Here are the calculated bulk modulus, band gap and minimum optical phonon frequency of 15 crystals that contain phosphorus. Method: PBEsol, run in the unnamed code.

```
crystal    structure  bulk modulus (GPa)  band gap (eV)  min. optical phonon at Γ (cm⁻¹)
Ga6SbAsP4       C222               75.03           0.73                            69.59
In2BAsP2          Cm               79.88           0.00                            46.52
Al4AsP3          R3m               82.99           1.20                            67.38
AlIn2AsP2         Cm               68.85           0.88                            59.49
GaIn6P7           R3               69.03           0.70                            69.14
B4AsP3           R3m              161.74           0.95                           136.59
Al4PN3          P3m1              150.88           0.00                            98.78
GaIn5P6         P3m1               68.50           0.44                            34.80
B4PN3           P3m1              252.73           0.00                           216.45
InPO4       I4_1/amd              147.94           3.11                            97.88
Zn2GaPN4         I-4              195.37           2.43                           169.12
Cd2SiSnP4        I-4               72.85           1.15                            59.58
GaIn2AsP2         Cm               67.36           0.38                            57.79
In3AsP2        I-4m2               62.58           0.22                            52.98
Al6SbAsP4       C222               77.30           1.05                            86.27
```

In most cases, the crystal with the higher bulk modulus also has the higher minimum optical phonon frequency. In2BAsP2 is an exception. Its bulk modulus is higher than that of GaIn6P7 (79.88 GPa against 69.03 GPa), but its minimum optical phonon frequency is lower (46.52 cm⁻¹ against 69.14 cm⁻¹). The same holds for Al4AsP3 and Ga6SbAsP4. Al4AsP3 has a higher bulk modulus than Ga6SbAsP4 (82.99 GPa and 75.03 GPa). Its minimum optical phonon frequency, however, is lower (67.38 cm⁻¹ and 69.59 cm⁻¹). Across the table, the minimum optical phonon frequency ranges from 34.80 cm⁻¹ for GaIn5P6 to 216.45 cm⁻¹ for B4PN3.